Density and volume per atom in a set of crystals that contain niobium

Listed here are 10 crystals that contain niobium with their density and volume per atom, calculated at the vdW-DF-cx level using SIESTA. Unlike the other columns, the mean atomic mass was not calculated but derived from the formula of each crystal.

| crystal | mean atomic mass (u) | density (g/cm³) | volume per atom (Å³) |
|---|---|---|---|
| Nb2NiIrSi2 (R-3m) | 82.15 | 8.30 | 16.440 |
| Nb4Te5S3 (Pm) | 92.15 | 6.23 | 24.560 |
| ZrNbC2 (P-3m1) | 52.04 | 7.24 | 11.943 |
| NaNbO3 (R3c) | 32.78 | 4.50 | 12.100 |
| NbAl3 (I4/mmm) | 43.46 | 4.55 | 15.874 |
| TaNb4CrN6 (P3m1) | 57.38 | 9.21 | 10.343 |
| TiNbSi (P3m1) | 56.29 | 5.51 | 16.956 |
| LiNbO3 (R-3c) | 29.57 | 4.56 | 10.762 |
| TiNbGe (P3m1) | 71.13 | 6.85 | 17.233 |
| NbPI (P-6m2) | 83.59 | 6.19 | 22.408 |

The volume per atom is largest for Nb4Te5S3 and smallest for TaNb4CrN6, with values of 24.560 Å³ and 10.343 Å³. The table shows a general trend of larger volumes per atom in crystals with higher mean atomic masses.

The tendency does not hold for TaNb4CrN6 and NaNbO3. The mean atomic mass is 57.38 u for TaNb4CrN6 and 32.78 u for NaNbO3, so it is higher for TaNb4CrN6, whereas the volume per atom of TaNb4CrN6 (10.343 Å³) is smaller than that of NaNbO3 (12.100 Å³). The mean atomic mass does not separate Nb2NiIrSi2 and NbPI (82.15 u against 83.59 u), but the volume per atom does, at 16.440 Å³ and 22.408 Å³.